Results for films that contain zinc, electron affinity and band gap

Calculated electron affinity and band gap are given for 10 films that contain zinc. The calculations were done with WC in SIESTA 5.4.2. For the structures, an earlier relaxation with PBE was used.

| crystal | crystal structure | film | electron affinity (eV) | band gap (eV) |
|---|---|---|---|---|
| ZnSnO3(0001) | R-3 | 19.1 Å | 5.23 | 1.53 |
| ZnGeAsP(11-20) | R3m | 8.0 Å | 4.61 | 0.25 |
| ZnAlInO4(11-20) | R3m | 8.2 Å | 4.38 | 1.65 |
| CdZnS2(11-20) | R3m | 6.0 Å | 3.80 | 2.22 |
| ZnCdTe2(11-20) | P3m1 | 11.3 Å | 3.75 | 1.61 |
| Ba2ZnMoO6(110) | Fm-3m | 8.7 Å | 3.74 | 1.56 |
| MgZnCdTe3(11-20) | P3m1 | 9.1 Å | 3.61 | 1.92 |
| Zn5Te3Se2(11-20) | R3m | 8.5 Å | 3.51 | 1.90 |
| MgZnO2(11-20) | P3m1 | 6.6 Å | 3.30 | 2.32 |
| Mg3ZnO4(11-20) | P3m1 | 4.9 Å | 2.79 | 2.36 |

In most cases, a larger band gap goes with a smaller electron affinity. Exceptions may occur. Against this tendency, the electron affinity of ZnAlInO4(11-20) (4.38 eV) is larger than that of Ba2ZnMoO6(110) (3.74 eV), although ZnAlInO4(11-20) has a larger band gap (1.65 eV against 1.56 eV). The crystals that contain magnesium number 3. A mean band gap of 2.20 eV is found for them, against 1.53 eV for the rest. The band gap is almost equal for ZnSnO3(0001) (1.53 eV) and Ba2ZnMoO6(110) (1.56 eV). The electron affinity, however, is 5.23 eV for ZnSnO3(0001) and 3.74 eV for Ba2ZnMoO6(110). Of all entries, the band gap of Mg3ZnO4(11-20) is largest (2.36 eV). That of ZnGeAsP(11-20) is smallest (0.25 eV).